## Band gap, surface energy and mean nearest-neighbour distance computed for films with (001) faces that contain bismuth

The following table reports the band gap, surface energy and mean nearest-neighbour distance of 8 films with (001) faces that contain bismuth. All values were computed at the PBE level with GPAW.

```
crystal,crystal structure,film,band gap (eV),surface energy (J/m²),mean nearest-neighbour distance (Å)
BiVO4(001),I4_1/a,11.8 Å,2.227,0.266,1.8319
BiS2(001),C2/m,4.4 Å,1.464,0.062,2.4044
Bi2Se3(001),Pnma,17.1 Å,0.999,0.211,2.7786
ZnBi(001),Pbca,4.2 Å,0.741,0.216,2.6497
Fe2CuAuBi2(001),P-4m2,22.7 Å,0.000,0.449,2.7187
PtBiTe(001),P2_13,13.5 Å,0.000,0.379,2.7434
GaInBi2(001),P4_2/nmc,19.7 Å,0.000,0.172,3.0393
Au3Bi(001),Pmmn,12.3 Å,0.000,0.334,2.8962
```

The mean nearest-neighbour distance tends to be smaller where the band gap is larger, although the trend is not strict. One departure from the trend involves Bi2Se3(001) and Fe2CuAuBi2(001): Bi2Se3(001) has the larger band gap of the two (0.999 eV versus 0.000 eV) but the larger mean nearest-neighbour distance (2.7786 Å versus 2.7187 Å).